Overview of minimum direct gaps in crystals that contain germanium

This table lists the minimum direct gaps of 10 crystals that contain germanium, as calculated with revTPSS in VASP. Before these calculations, all structures were relaxed with PBEsol. Unlike the other columns, the mean atomic mass comes directly from the formula.

```
crystal    structure  mean atomic mass (u)  minimum direct gap (eV)
GePbSeS       Pmn2_1                    98                    0.386
SiGeN2O         P2_1                    29                    3.926
SiGe2SnO8         Pm                    35                    1.928
Si3Ge3N8          R3                    30                    3.219
MgGeN2          R-3m                    31                    3.036
SiGeSn2O8         C2                    39                    2.904
SiGeO4          Ima2                    27                    4.390
Si4Ge           R-3m                    37                    1.377
Rb4GeS4        P-43m                    60                    2.619
Si2GeSnO8       P3m1                    31                    2.859
```

As a rule, a higher mean atomic mass goes with a smaller minimum direct gap in this table, though not in every case. SiGeSn2O8 and SiGe2SnO8 go against this tendency. The mean atomic mass of SiGeSn2O8 is higher (39 u against 35 u), but its minimum direct gap is larger (2.904 eV against 1.928 eV). Minimum direct gap averages 3.201 eV among the 5 crystals that contain oxygen and 2.127 eV among the others.